# Computed mean nearest-neighbour distance and formation energy for crystals of space group Pmm2

The following table gives the mean nearest-neighbour distance and formation energy for 18 crystals of space group Pmm2. Every entry is the result of a SevenNet-l3i5 calculation performed with SevenNet.

| crystal | mean nearest-neighbour distance (Å) | formation energy (eV/atom) |
|---|---|---|
| Pb4Te2SeS | 3.087 | -0.47 |
| GePb3Te2SeS | 2.965 | -0.37 |
| Hf3Ta3Sb2 | 2.786 | -0.19 |
| Ge3PbTe2SeS | 2.773 | -0.21 |
| Mg3Ga2Pt3 | 2.669 | -0.60 |
| Zr3HfS8 | 2.572 | -1.33 |
| Ni6Sn2BiSb | 2.509 | -0.10 |
| Al4SbAsP2 | 2.451 | -0.45 |
| GeSnPb3C3 | 2.317 | 1.06 |
| Ca3ZnO4 | 2.185 | -2.47 |
| TaPb2BiO6 | 2.097 | -1.70 |
| ScAlN2 | 2.093 | -1.49 |
| ZrHf3O8 | 2.067 | -3.45 |
| ZrTiSnPbO6 | 2.027 | -2.35 |
| MgZnO2 | 1.995 | -2.02 |
| LiHf2AlO6 | 1.976 | -2.90 |
| ZrHfSi2O8 | 1.869 | -2.47 |
| Si3GeO8 | 1.788 | -2.34 |

- There is a tendency, though not a strict one, for the mean nearest-neighbour distance to increase with the formation energy.
- A counterexample: GeSnPb3C3 (formation energy 1.06 eV/atom, mean nearest-neighbour distance 2.317 Å) and Pb4Te2SeS (formation energy -0.47 eV/atom, mean nearest-neighbour distance 3.087 Å). The formation energy of GeSnPb3C3 is higher, yet its mean nearest-neighbour distance is smaller.
- Of the crystals in the table, Pb4Te2SeS has the largest mean nearest-neighbour distance, 3.087 Å, and Si3GeO8 the smallest, 1.788 Å.